Computed Poisson's ratio, Debye temperature and volume per atom for a set of crystals of space group R3

For 9 crystals of space group R3, the Poisson's ratio, Debye temperature and volume per atom were calculated with MACE-MPA-0 using MACE 0.3.16, and the results are collected in the table below.

<table>
<tr><th>crystal</th><th>Poisson's ratio</th><th>elastic Debye temperature (K)</th><th>volume per atom (Å³)</th></tr>
<tr><td>Ti3AlO6</td><td>0.3703</td><td>570</td><td>10.16</td></tr>
<tr><td>Ga3InO6</td><td>0.3152</td><td>513</td><td>10.73</td></tr>
<tr><td>Ni4Si3Ge</td><td>0.3568</td><td>416</td><td>11.65</td></tr>
<tr><td>Al2GaBiO6</td><td>0.2893</td><td>520</td><td>10.55</td></tr>
<tr><td>Ru4Si3Sn</td><td>0.2628</td><td>441</td><td>14.40</td></tr>
<tr><td>GaIn6Sb7</td><td>0.3069</td><td>188</td><td>35.11</td></tr>
<tr><td>ScTiFe2O6</td><td>0.3719</td><td>476</td><td>11.27</td></tr>
<tr><td>VAlNi2O6</td><td>0.3133</td><td>635</td><td>9.66</td></tr>
<tr><td>Cd2SiGeO6</td><td>0.3397</td><td>442</td><td>11.27</td></tr>
</table>

Sorting the table by volume per atom shows the Debye temperature generally decreasing, with some exceptions. Compare Ru4Si3Sn with Ni4Si3Ge: the former has the larger volume per atom, at 14.40 Å³ against 11.65 Å³, but its Debye temperature of 441 K is higher than the 416 K of Ni4Si3Ge. The 6 crystals that contain oxygen have a mean volume per atom of 10.61 Å³, compared with 20.39 Å³ for the rest.